The distance to the site's neighbours and maximum atomic spin moment given here for 10 phosphorus-doped crystals were obtained by calculation, with PBEsol as the method and the unnamed code as the code.

| crystal | crystal structure | defect | mean distance to neighbours (Å) | max. spin moment of an atom (μB) |
|---|---|---|---|---|
| CsBe2BO3F2 | R32 | P-doped, cell of 36 atoms | 1.83 | 0.20 |
| Mg2VO4 | spinel | P-doped, cell of 28 atoms | 2.03 | 0.96 |
| YVO4 | I4_1/a | P-doped, cell of 24 atoms | 2.16 | 0.31 |
| ZnWO4 | P2/c | P-doped, cell of 24 atoms | 2.24 | 0.27 |
| In2FeS4 | spinel | P-doped, cell of 28 atoms | 2.26 | 3.11 |
| CsIO3 | R3m | P-doped, cell of 45 atoms | 2.37 | 0.39 |
| MgV2O6 | C2/m | P-doped, cell of 54 atoms | 2.42 | 0.54 |
| MnCdSe2 | Cm | P-doped, cell of 32 atoms | 2.43 | 4.01 |
| In2SeS | – | P-doped, sheet, cell of 36 atoms | 2.49 | 0.26 |
| MgSe | R3m | P-doped, cell of 24 atoms | 2.54 | 0.42 |

Within this set of crystals, the maximum atomic spin moment does not depend on the distance to the site's neighbours in any evident manner. With distance to the site's neighbours values of 2.42 Å and 2.43 Å, P-doped MgV2O6 and P-doped MnCdSe2 are close in this respect, but their maximum atomic spin moment values of 0.54 μB and 4.01 μB set them clearly apart.